This table gives calculated mean nearest-neighbour distance, Fermi velocity and density for 12 crystals of space group P4/mmm. The calculations used rev-vdW-DF2 and were run in CP2K. No calculation was needed for the mean atomic mass. It is fixed by each formula.

| crystal | mean nearest-neighbour distance (Å) | mean Fermi velocity (×10⁵ m/s) | density (g/cm³) | mean atomic mass (u) |
|---|---|---|---|---|
| Pt3Ir | 2.745 | 3.252 | 21.3 | 194 |
| Ta2PtW | 2.793 | 3.891 | 18.4 | 185 |
| PtWMo2 | 2.786 | 5.955 | 15.2 | 143 |
| CuW | 2.642 | 4.886 | 14.7 | 124 |
| Hf2CN | 2.284 | 9.129 | 13.3 | 96 |
| HfTaGe2 | 2.667 | 5.050 | 11.0 | 126 |
| Nb2CuRu | 2.728 | 3.351 | 9.4 | 88 |
| ZrNbN2 | 2.246 | 8.094 | 7.8 | 53 |
| Ti2CuRu | 2.652 | 2.643 | 7.5 | 65 |
| NaBi | 3.456 | 9.939 | 6.6 | 116 |
| ZrSiN2 | 2.245 | 7.140 | 5.3 | 37 |
| NaInO | 2.307 | 5.569 | 4.9 | 51 |

By mean nearest-neighbour distance, NaBi comes out on top with 3.456 Å and ZrSiN2 at the bottom with 2.245 Å. As a rule, a larger mean nearest-neighbour distance comes with a higher mean atomic mass here, with some exceptions. Nb2CuRu and CuW go against this. Nb2CuRu has the larger mean nearest-neighbour distance (2.728 Å against 2.642 Å), yet its mean atomic mass is lower (88 u against 124 u). The mean nearest-neighbour distance of Pt3Ir (2.745 Å) is close to that of Nb2CuRu (2.728 Å). Their mean atomic mass, however, differs clearly, at 194 u against 88 u.